**Films that contain platinum: electron affinity and ionisation energy**

Calculations with PBE in Quantum ESPRESSO 7.5 gave the electron affinity and ionisation energy of the 14 films that contain platinum in this table.

| crystal | crystal structure | film | electron affinity (eV) | ionisation energy (eV) |
|---|---|---|---|---|
| LuPtBi(110) | half-Heusler | 9.4 Å | 3.65 | 3.733 |
| TiPtSi2(100) | Pmn2_1 | 3.6 Å | 3.82 | 3.856 |
| Zr2Pt2SiGe(11-20) | R3m | 4.4 Å | 3.83 | 3.897 |
| TiPtSi(110) | half-Heusler | 8.3 Å | 4.07 | 4.176 |
| HfPtGe2(100) | Pmn2_1 | 3.9 Å | 4.07 | 4.166 |
| Ti3Pt3SiGe2(11-20) | P3m1 | 8.4 Å | 4.22 | 4.243 |
| Cs2PtI3Cl3(11-20) | R3m | 4.0 Å | 4.30 | 5.934 |
| PtSb2(001) | Pa-3 | 13.1 Å | 4.53 | 4.596 |
| PtSnSe(001) | P2_13 | 6.4 Å | 4.60 | 5.269 |
| CoPtSeO(11-20) | R3m | 6.3 Å | 4.93 | 5.014 |
| Pd3Pt3Se2S4(100) | – | 9 Å, Se at the surface | 5.11 | 5.201 |
| Pd3Pt3S4O2(100) | – | 9 Å, O at the surface | 5.26 | 5.311 |
| PdPtS2(100) | P2/m | 15.3 Å | 5.31 | 5.427 |
| NiPt3S4(110) | Pmmm | 14.9 Å | 5.31 | 5.343 |

As a tendency, the electron affinity is larger where the ionisation energy is higher. An exception: Cs2PtI3Cl3(11-20) has a higher ionisation energy than Pd3Pt3Se2S4(100) (5.934 eV against 5.201 eV), and still its electron affinity of 4.30 eV is smaller than that of Pd3Pt3Se2S4(100), 5.11 eV. Those that contain sulfur, 4 in all, average 5.25 eV in electron affinity. The remaining crystals average 4.20 eV.